Here is what I got for 10 crystals of space group Pm-3m that contain selenium. The table lists their longitudinal speed of sound and band gap, all calculated with PBE in Quantum ESPRESSO.

```
crystal	longitudinal speed of sound (km/s)	band gap (eV)
Li8SeO3	6.36	2.728
Sr4SeO3	5.10	2.585
Sr4SeS3	4.80	2.442
Sr4Se3S	4.36	2.306
Pb4SeS3	3.46	0.421
Pb4Se3S	3.29	0.328
Pb4TeSe3	3.16	0.289
Pb4Te3Se	3.05	0.170
Rb8SeS3	2.93	1.899
Rb8Se3S	2.77	1.812
```

Crystals with a larger band gap mostly have a higher longitudinal speed of sound as well, though not in every case. I'd point to Rb8SeS3 and Pb4Se3S as one exception. The band gap is 1.899 eV for Rb8SeS3 and 0.328 eV for Pb4Se3S, while the longitudinal speed of sound is 2.93 km/s for Rb8SeS3 and 3.29 km/s for Pb4Se3S, so the longitudinal speed of sound of Rb8SeS3 is lower despite its larger band gap. Another exception is Rb8Se3S: its band gap is larger than that of Pb4TeSe3 (1.812 eV against 0.289 eV), yet its longitudinal speed of sound is lower (2.77 km/s against 3.16 km/s). Of all the entries, Li8SeO3 comes out with the largest band gap (2.728 eV), while the smallest band gap belongs to Pb4Te3Se (0.170 eV). The mean band gap is 0.302 eV among the 4 crystals that contain lead, against 2.295 eV among those that don't.